We calculated the formation energy, minimum direct gap and lattice parameter a of 9 crystals of space group Pmm2 that contain arsenic with r2SCAN, using GPAW, and collected the results in this table.

```
crystal,formation energy (eV/atom),minimum direct gap (eV),a (Å)
Al2GaBAs4,-0.307,1.074,3.8300
Al3InAsP3,-0.622,1.884,3.9815
Al4As3P,-0.661,1.779,3.9827
Al5GaAs6,-0.604,1.796,4.0198
Ga4SbAs3,-0.382,0.509,4.0990
AlTlAsP,-0.278,0.506,4.1071
AlIn5As4P2,-0.429,0.667,4.2068
AlIn7As8,-0.420,0.350,4.2755
Al2In2Sb3As,-0.300,0.772,4.3950
```

Among these, Al3InAsP3 has the largest minimum direct gap (1.884 eV) and AlIn7As8 has the smallest minimum direct gap (0.350 eV). On the whole, a larger lattice parameter a goes along with a smaller minimum direct gap in this table. Al2In2Sb3As doesn't follow this tendency: its lattice parameter a is larger than that of AlTlAsP (4.3950 Å against 4.1071 Å), yet its minimum direct gap is larger (0.772 eV against 0.506 eV).